A look at density of states near the Fermi level, density and formation energy in crystals of three elements

Here are 11 crystals of three elements, each with its density of states near the Fermi level, density and formation energy. The numbers come from calculations with AM05, run in SIESTA.

| crystal | structure | DOS within 0.2 eV of the Fermi level (states/eV per atom) | density (g/cm³) | formation energy (eV/atom) |
|---|---|---|---|---|
| Ge5SnPb4 | I-4 | 0.1 | 6.832 | 0.213 |
| Cu6SiSn | Pmm2 | 0.2 | 8.603 | −0.045 |
| CuAg2Sn | I-4m2 | 0.2 | 9.833 | 0.050 |
| LaAl3Au | I4mm | 0.3 | 6.765 | −0.624 |
| In2Cu3Ag3 | Pmm2 | 0.3 | 9.619 | 0.048 |
| TiCu6W | Pmm2 | 0.4 | 10.384 | 0.127 |
| Ag3Pd3Sn2 | Pmm2 | 0.4 | 10.837 | −0.248 |
| ScHfRu2 | P4/mmm | 0.4 | 10.889 | −0.670 |
| Cu2GeO4 | I-42m | 0.5 | 5.320 | −0.800 |
| LiVO2 | R-3m | 0.5 | 4.512 | −2.303 |
| HfWSe5 | I4mm | 0.5 | 4.559 | −0.131 |

The formation energy spans a range from −2.303 eV/atom for LiVO2 to 0.213 eV/atom for Ge5SnPb4. There is a clear tendency here. The formation energy is usually lower when the density of states near the Fermi level is higher. The tendency does not hold for TiCu6W and Cu6SiSn. Of the two, TiCu6W has the higher density of states near the Fermi level, at 0.4 states/eV per atom compared with 0.2 states/eV per atom. But its formation energy of 0.127 eV/atom is higher than the −0.045 eV/atom of Cu6SiSn.